The data cover 18 crystals of space group P4mm that contain oxygen. Their minimum direct gaps were computed in GPAW 26.7.0 at the HSE06@PBE level. The crystal structures had been relaxed with PBE+D3(BJ) before these calculations. Unlike the other columns, the mean atomic mass is fixed by the formula.

| crystal | minimum direct gap (eV) | mean atomic mass (u) |
|---|---|---|
| Mg2CdSn3O6 | 2.039 | 51.1 |
| ZnPb3O4 | 2.784 | 93.9 |
| ZnCdSnO3 | 1.448 | 57.4 |
| MgSnO3 | 2.848 | 38.2 |
| MgPbO2 | 3.165 | 65.9 |
| MgCdSnO3 | 1.855 | 50.6 |
| ZnSn5O6 | 2.153 | 62.9 |
| SrZrI2O2 | 3.414 | 77.4 |
| BaZrI2O2 | 3.127 | 85.7 |
| MgSn5O6 | 2.131 | 59.5 |
| NaNbSb2O6 | 2.300 | 45.5 |
| AlBiO3 | 3.494 | 56.8 |
| CaZrI2O2 | 3.583 | 69.5 |
| ZnCdSn2O4 | 1.812 | 59.9 |
| LaBiI2O2 | 2.731 | 105.6 |
| NaBiO2 | 2.068 | 66.0 |
| KYTaInO6 | 4.526 | 52.0 |
| Sn3PbO4 | 0.694 | 78.4 |

The largest value of the minimum direct gap is 4.526 eV, for KYTaInO6. The smallest is 0.694 eV, for Sn3PbO4. In this table, the minimum direct gap does not follow the mean atomic mass in any clear way.